**Electronic permittivity, effective electron mass and elastic constant C12 calculated for crystals that contain aluminium**

We consider 10 crystals that contain aluminium. Their electronic permittivity, effective electron mass and elastic constant C12 were calculated at the PBE level with the unnamed plane-wave code and are listed in the table.

\begin{tabular}{lrrrr}
\hline
crystal & structure & electronic relative permittivity & electron mass (mₑ) & C12 (GPa) \\
\hline
Y2ScAlN4 & R-3m & 9.86 & 0.3 & 122.77 \\
Sc3AlGaN5 & R3m & 8.99 & 0.4 & 123.63 \\
AlCuSiSe4 & I-4 & 7.96 & 0.2 & 27.48 \\
ZnAlInSe4 & I-4 & 7.12 & 0.2 & 28.79 \\
ZnAlGaSe4 & I-4 & 6.93 & 0.2 & 25.16 \\
ScAlB2N4 & P-42m & 6.34 & 0.5 & 188.67 \\
Al2Ga3InN6 & P-4m2 & 6.02 & 0.2 & 48.87 \\
ScAl2InN4 & P3m1 & 5.86 & 0.3 & 105.65 \\
Sc2Al3InN6 & P3m1 & 5.86 & 0.3 & 106.49 \\
LiAlO2 & R-3m & 3.10 & 0.5 & 86.29 \\
\hline
\end{tabular}

A higher elastic constant C12 is mostly accompanied by a larger effective electron mass in this set, though not in every case. An example that departs from the trend is Y2ScAlN4. Its elastic constant C12 of 122.77 GPa lies above the 86.29 GPa of LiAlO2, yet its effective electron mass is smaller: 0.3 mₑ against 0.5 mₑ. A mean elastic constant C12 of 129.44 GPa is found for the 5 crystals that contain scandium, compared with 43.32 GPa for the rest. The highest elastic constant C12 in the table belongs to ScAlB2N4 (188.67 GPa), and the lowest to ZnAlGaSe4 (25.16 GPa).